Table of crystals of space group R3m with their net spin moment per atom and formation energy

Here are 6 crystals of space group R3m with their net spin moment per atom and formation energy. The values come from PBEsol calculations run in VASP 6.6.1. The mean atomic mass is taken from the formula, not from any of the calculations.

\begin{tabular}{lrrr}
\hline
crystal & mean atomic mass (u) & net moment per atom (μB) & formation energy (eV/atom) \\
\hline
AlCoCu2 & 53.3 & 0.235 & -0.0101 \\
Hf2CoNiSi2 & 88.5 & 0.089 & -0.7345 \\
CdCoSe2 & 82.3 & 0.478 & -0.1550 \\
Co7W3Mo3 & 96.3 & 0.137 & -0.0749 \\
Co3Cu3Sn2 & 75.6 & 0.314 & 0.0898 \\
CeGa3B3 & 54.5 & 0.162 & 0.1705 \\
\hline
\end{tabular}

At the top end for formation energy is CeGa3B3 with 0.1705 eV/atom. At the bottom is Hf2CoNiSi2 with -0.7345 eV/atom. As a rule, a higher formation energy goes along with a lower mean atomic mass in this table, though it doesn't hold for every pair. One exception is Co7W3Mo3 compared with Hf2CoNiSi2: the formation energy of Co7W3Mo3 is higher (-0.0749 eV/atom against -0.7345 eV/atom), but its mean atomic mass is higher, at 96.3 u against 88.5 u.